# Calculated transverse speed of sound, longitudinal speed of sound and phonon-limited resistivity at 300 K of crystals that contain niobium

We list below the transverse speed of sound, longitudinal speed of sound and phonon-limited resistivity at 300 K of 20 crystals that contain niobium. None of these numbers is measured: all come from r2SCAN calculations run in the unnamed code.

\begin{tabular}{lrrrr}
\hline
crystal & structure & transverse speed of sound (km/s) & longitudinal speed of sound (km/s) & resistivity from phonons at 300 K (μΩ cm) \\
\hline
TaNb & CsCl type & 2.0 & 4.48 & 16.38 \\
TaNb2 & cubic Laves & 2.3 & 4.96 & 30.02 \\
HfNbGe2 & P4/mmm & 2.6 & 4.86 & 58.00 \\
Nb2Si & CdI2 type & 2.6 & 5.68 & 16.97 \\
ZrNbSi & P3m1 & 2.6 & 5.44 & 24.34 \\
NbMo & Cmmm & 2.7 & 5.81 & 5.29 \\
TaNbRuW & F-43m & 2.9 & 5.38 & 18.09 \\
TaNbC2 & P-4m2 & 3.1 & 6.19 & 17.55 \\
Nb3Ir & Pm-3n & 3.1 & 5.76 & 29.95 \\
NbMoN & P3m1 & 3.1 & 6.56 & 39.30 \\
NbWMo2 & Heusler & 3.1 & 5.90 & 5.08 \\
TiNbRuMo & F-43m & 3.2 & 6.21 & 17.20 \\
NbZn2 & cubic Laves & 3.4 & 5.84 & 21.75 \\
NbRh3 & Cu3Au type & 3.7 & 6.48 & 8.60 \\
BaNbO3 & cubic perovskite & 3.8 & 6.85 & 10.39 \\
NbGe2 & P6\_222 & 3.8 & 6.19 & 59.37 \\
Ta2NbCN2 & Amm2 & 3.9 & 6.78 & 24.45 \\
TaNbCN & Pmm2 & 4.1 & 7.13 & 26.59 \\
NbWSi3Ge & P4mm & 4.4 & 7.05 & 17.84 \\
HfNbC2 & P4/mmm & 4.5 & 7.35 & 23.12 \\
\hline
\end{tabular}

If we sort the crystals by transverse speed of sound, their phonon-limited resistivity at 300 K follows no clear pattern. Of all the crystals in the table, NbGe2 has the highest phonon-limited resistivity at 300 K, 59.37 μΩ cm, and NbWMo2 the lowest, 5.08 μΩ cm.